# Mean nearest-neighbour distance and surface energy across films with (11-20) faces

Table entries give the mean nearest-neighbour distance and surface energy for 13 films with (11-20) faces. These values come from SevenNet-l3i5 calculations carried out in SevenNet 0.13.0.

```
crystal            crystal structure    film  mean nearest-neighbour distance (Å)  surface energy (J/m²)
AlBN2(11-20)                    P3m1   8.6 Å                               1.6046                  0.682
GaAlN2(11-20)                   P3m1   4.8 Å                               1.8572                  1.971
ScAlMgO4(11-20)                  R3m   4.9 Å                               1.9081                  1.343
PbSb2O6(11-20)                 P-31m   8.1 Å                               2.0196                  0.939
Hf2SN2(11-20)               P6_3/mmc   3.6 Å                               2.1205                  1.162
Si3Ge2C(11-20)                  P3m1   7.3 Å                               2.1417                  0.528
AlBAs2(11-20)                    R3m   9.2 Å                               2.1706                  0.394
Mg2Zn2SeS3(11-20)               P3m1   3.9 Å                               2.3353                  0.383
Ga3SbAsP(11-20)                 P3m1   6.1 Å                               2.4409                  0.521
InTlP2(11-20)                    R3m   8.5 Å                               2.5755                  0.432
Li4CuAgSb2(11-20)                R3m  11.5 Å                               2.6767                  0.381
In3Sb2As(11-20)                 P3m1   6.8 Å                               2.7709                  0.324
BaSrHgAs2(11-20)                P3m1   9.2 Å                               2.8943                  0.239
```

The mean nearest-neighbour distance ranges from 1.6046 Å for AlBN2(11-20) to 2.8943 Å for BaSrHgAs2(11-20). A larger mean nearest-neighbour distance usually goes together with a lower surface energy in this table. ScAlMgO4(11-20) and AlBN2(11-20) run against this tendency. ScAlMgO4(11-20) has the larger mean nearest-neighbour distance (1.9081 Å against 1.6046 Å), yet its surface energy is higher (1.343 J/m² against 0.682 J/m²).